Elastic constant C44 and Poisson's ratio of crystals that contain magnesium

Using LAMMPS at the rigid-ion Morse level, we calculated the elastic constant C44 and Poisson's ratio of 10 crystals that contain magnesium. The values are listed below. The mean atomic mass is not a result of the calculations. It follows directly from the chemical formula.

| crystal | structure | mean atomic mass (u) | C44 (GPa) | Poisson's ratio |
|---|---|---|---|---|
| Mg3ZnO4 | P3m1 | 25 | 32 | 0.3819 |
| MgZn5O6 | R3 | 37 | 43 | 0.3810 |
| MgCo7O8 | P3m1 | 35 | 40 | 0.3705 |
| Mg2SnO4 | spinel | 33 | 91 | 0.3512 |
| MgZnSn2O6 | R3 | 42 | 47 | 0.3116 |
| Mg2ZrGeO6 | R3 | 31 | 57 | 0.2966 |
| MgGeO3 | R32 | 29 | 88 | 0.2895 |
| Mg4Zn3O7 | R-3m | 29 | 102 | 0.2512 |
| Mg3ZnO4 | R-3m | 25 | 100 | 0.2509 |
| Mg4ZnO5 | R-3m | 24 | 100 | 0.2509 |

Crystals with a higher elastic constant C44 tend to have a lower Poisson's ratio, although the trend is not perfect. The trend does not hold everywhere. Compare Mg2SnO4 and Mg2ZrGeO6, with an elastic constant C44 of 91 GPa and 57 GPa respectively. Although Mg2SnO4 has the higher elastic constant C44, its Poisson's ratio of 0.3512 is higher than the 0.2966 found for Mg2ZrGeO6.